# Films that contain silicon and their surface energy, ionisation energy and mean nearest-neighbour distance

What we had here were 14 films that contain silicon, and for each of them we calculated the surface energy, ionisation energy and mean nearest-neighbour distance with PBE, using Quantum ESPRESSO.

| crystal | crystal structure | film | surface energy (J/m²) | ionisation energy (eV) | mean nearest-neighbour distance (Å) |
|---|---|---|---|---|---|
| SiCO4(110) | C222_1 | 13.5 Å | 0.0 | 8.626 | 1.4004 |
| HfSiO4(110) | F-43m | 5.8 Å | 0.5 | 7.691 | 1.6925 |
| TiSiO4(100) | Cmmm | 12.6 Å | 0.5 | 7.570 | 1.7865 |
| SiS2(110) | I-42d | 14.0 Å | 0.6 | 6.775 | 2.1114 |
| CaAl2SiPb(11-20) | P3m1 | 6.5 Å | 0.6 | 3.925 | 2.6776 |
| SiGeO4(001) | P2_1/c | 4.7 Å | 0.7 | 8.071 | 1.6583 |
| In2Si2O7(110) | C2/m | 10.5 Å | 0.8 | 7.246 | 1.7344 |
| MgSiO3(100) | C2/m | 15.6 Å | 0.9 | 6.566 | 1.7856 |
| Si5Ge2C(100) | I-4 | 5.3 Å | 1.0 | 4.870 | 2.1152 |
| SnSiO4(100) | Pmn2_1 | 7.5 Å | 1.3 | 6.482 | 1.8370 |
| ZnSiO3(100) | C2/m | 17.8 Å | 1.6 | 6.283 | 1.8098 |
| SiO2(110) | I-4 | 18.8 Å | 1.6 | 8.077 | 1.6118 |
| SiGeN2O(010) | Cc | 8.6 Å | 1.7 | 6.563 | 1.6935 |
| Si2N2O(010) | Cmc2_1 | 11.1 Å | 2.0 | 6.602 | 1.6607 |

There was a rough trend the other way round: a higher ionisation energy tended to come with a smaller mean nearest-neighbour distance. One exception was TiSiO4(100) against SiGeN2O(010). TiSiO4(100) had the higher ionisation energy (7.570 eV against 6.563 eV), yet its mean nearest-neighbour distance was larger, 1.7865 Å against 1.6935 Å. CaAl2SiPb(11-20) stood out with the largest mean nearest-neighbour distance of the set, 2.6776 Å, and SiCO4(110) with the smallest mean nearest-neighbour distance, 1.4004 Å.